For 11 films with (10-11) faces, the minimum direct gap and mean nearest-neighbour distance were calculated with PBEsol in the unnamed code. The values are collected in the following table.

| crystal | crystal structure | film | minimum direct gap (eV) | mean nearest-neighbour distance (Å) |
|---|---|---|---|---|
| BaCd2As2(10-11) | P-3m1 | 13.9 Å | 0.41 | 2.779 |
| TiZnO3(10-11) | R-3 | 12.5 Å | 2.89 | 1.867 |
| Sc6TeO12(10-11) | R-3 | 11.8 Å | 2.82 | 1.958 |
| MgGeO3(10-11) | R-3 | 8.2 Å | 2.41 | 1.857 |
| Ca2SF2(10-11) | P-3m1 | 9.0 Å | 1.12 | 2.291 |
| CaMg2Sb2(10-11) | P-3m1 | 17.7 Å | 0.96 | 2.874 |
| CdTiO3(10-11) | R-3 | 13.0 Å | 2.90 | 1.917 |
| TeS2(10-11) | – | 10 Å, S at the surface | 0.55 | 2.220 |
| SrMg2As2(10-11) | P-3m1 | 10.1 Å | 1.50 | 2.730 |
| Sc2O3(10-11) | P-3m1 | 10.3 Å | 0.84 | 1.973 |
| Mg3P2(10-11) | P-3m1 | 12.5 Å | 1.36 | 2.511 |

The minimum direct gap and the mean nearest-neighbour distance tend to move in opposite directions: where the minimum direct gap is larger, the mean nearest-neighbour distance is mostly smaller. One counterexample is SrMg2As2(10-11), whose minimum direct gap of 1.50 eV is larger than that of Sc2O3(10-11) (0.84 eV). Its mean nearest-neighbour distance of 2.730 Å is nevertheless larger than the 1.973 Å found for Sc2O3(10-11). A further exception is CaMg2Sb2(10-11) against TeS2(10-11): its minimum direct gap is larger (0.96 eV against 0.55 eV), yet its mean nearest-neighbour distance is larger (2.874 Å against 2.220 Å). The largest minimum direct gap in the table belongs to CdTiO3(10-11) (2.90 eV), the smallest to BaCd2As2(10-11) (0.41 eV).